The table lists density of states near the Fermi level and volume per atom for 11 crystals of space group R3m. All values were calculated with r2SCAN in the unnamed code. Some of these crystals exist only on paper. Calculations of this kind do not show which ones can be made.

| crystal | DOS within 0.2 eV of the Fermi level (states/eV per atom) | volume per atom (Å³) |
|---|---|---|
| NbVSiC | 0.90 | 12.9 |
| TiWC | 0.65 | 12.6 |
| TiAlCN | 0.03 | 9.4 |
| In5P3N2 | 0.07 | 21.5 |
| ZrVSiC | 0.48 | 13.9 |
| LiAu2Sn2Pb | 0.47 | 24.1 |
| TiMoCN | 0.37 | 10.0 |
| TaVC2 | 0.50 | 12.6 |
| Al4Sb2PN | 0.09 | 22.0 |
| Si3Ge3Pb2C2 | 0.18 | 20.0 |
| In2Au2SnSb | 0.31 | 24.8 |

In this table the volume per atom neither rises nor falls with the density of states near the Fermi level in any clear way. The volume per atom ranges from 9.4 Å³ for TiAlCN to 24.8 Å³ for In2Au2SnSb. The crystals that contain carbon, 7 of them, have a mean volume per atom of 13.1 Å³. For those that do not, it is 23.1 Å³.